Calculations with LAK in VASP provide the band gaps of 10 crystals that contain aluminium, which are given in the table below. Structural relaxation was carried out beforehand, with r2SCAN. Unlike the other columns, the mean atomic mass is not calculated but taken from the formula. Some of these crystals exist only on paper, and calculations of this kind do not show whether all of them can be made.

```
crystal      structure  mean atomic mass (u)  band gap (eV)
Al6CuPt3Ir2       Cmmm                 99.59           0.00
Ta3Al5            Pmmm                 84.72           0.00
Al5GaSb4As2         Pm                 70.13           1.45
Al4RhRu3         Im-3m                 64.26           0.00
Ta2Al3C4      P6_3/mmc                 54.54           0.00
YAl4Ni3          Im-3m                 46.61           0.00
Y2Sc2AlInN6       P2/m                 41.13           1.37
LaYAl2O6        P2_1/c                 37.78           4.16
ScAl2Ga3N6       P-4m2                 32.68           3.18
ZnAl2GeN4           Pm                 31.00           2.41
```

As the mean atomic mass increases, the band gap mostly decreases. Al5GaSb4As2 and YAl4Ni3 form an exception: with mean atomic mass values of 70.13 u and 46.61 u, the band gap of Al5GaSb4As2 (1.45 eV) is larger than that of YAl4Ni3 (0.00 eV). Separating the 3 crystals that contain nitrogen from the others gives mean band gaps of 2.32 eV and 0.80 eV, respectively.